Listed below are 10 crystals that contain niobium together with their density, formation energy and volume per atom, as calculated with PBEsol using Quantum ESPRESSO. Unlike the other columns, the mean atomic mass is obtained from the formula rather than from the calculations.

| crystal | structure | density (g/cm³) | formation energy (eV/atom) | mean atomic mass (u) | volume per atom (Å³) |
|---|---|---|---|---|---|
| TiNbO4 | I-4m2 | 4.7 | -2.852 | 34.1 | 12.1 |
| Hf2NbWO8 | Immm | 8.8 | -2.804 | 63.5 | 12.0 |
| NbVO4 | I4_1md | 5.3 | -2.590 | 34.6 | 10.8 |
| CaNb2PbO6 | P4mm | 6.8 | -2.462 | 52.9 | 13.0 |
| Ti4NbN5 | Immm | 6.2 | -1.823 | 35.4 | 9.6 |
| Nb6MoN7 | R-3m | 8.6 | -1.067 | 53.7 | 10.4 |
| Nb2AsP | Imm2 | 7.4 | -0.918 | 72.9 | 16.4 |
| Hf3Ti2Nb2C7 | Imm2 | 9.5 | -0.879 | 64.4 | 11.2 |
| Ta5NbC3N3 | Amm2 | 12.9 | -0.812 | 89.6 | 11.6 |
| Nb4Te3 | R-3m | 8.7 | 0.067 | 107.8 | 20.6 |

Crystals with a higher formation energy tend to have a higher mean atomic mass as well. The trend does not hold for Ti4NbN5 and Hf2NbWO8. Although the formation energy of Ti4NbN5 is higher, at -1.823 eV/atom compared with -2.804 eV/atom, its mean atomic mass is lower: 35.4 u against 63.5 u.